For 9 crystals that contain iodine, the following table gives the bulk modulus, density, mean nearest-neighbour distance and transverse speed of sound. These values come from calculations with PET-OMAD-S, carried out in UPET.

```
crystal	structure	bulk modulus (GPa)	density (g/cm³)	mean nearest-neighbour distance (Å)	transverse speed of sound (km/s)
Li4IBr3	Pm-3m	28	3.816	2.779	2.13
CsAg2I3	Cmcm	10	5.197	2.985	1.00
InAgI2	I4/mcm	22	6.327	3.003	1.09
CsGeI3	R3m	13	4.791	3.038	1.28
Na4I3Br	Pm-3m	17	3.660	3.153	1.61
SrCaSbI	Pmmm	32	4.526	3.161	2.02
K2ICl	P4/mmm	15	2.667	3.344	1.66
CsPbI3	cubic perovskite	16	4.920	3.380	1.17
K3NaI4	Pm-3m	13	3.305	3.439	1.36
```

A general trend links the two properties, in that a higher density usually comes with a lower transverse speed of sound. A counterexample is provided by SrCaSbI, whose density of 4.526 g/cm³ is higher than the 3.305 g/cm³ of K3NaI4, while its transverse speed of sound (2.02 km/s) is nevertheless higher than the 1.36 km/s of K3NaI4. Among the crystals in the table, 3 contain caesium. Their mean transverse speed of sound is 1.15 km/s, whereas the mean for the others is 1.65 km/s.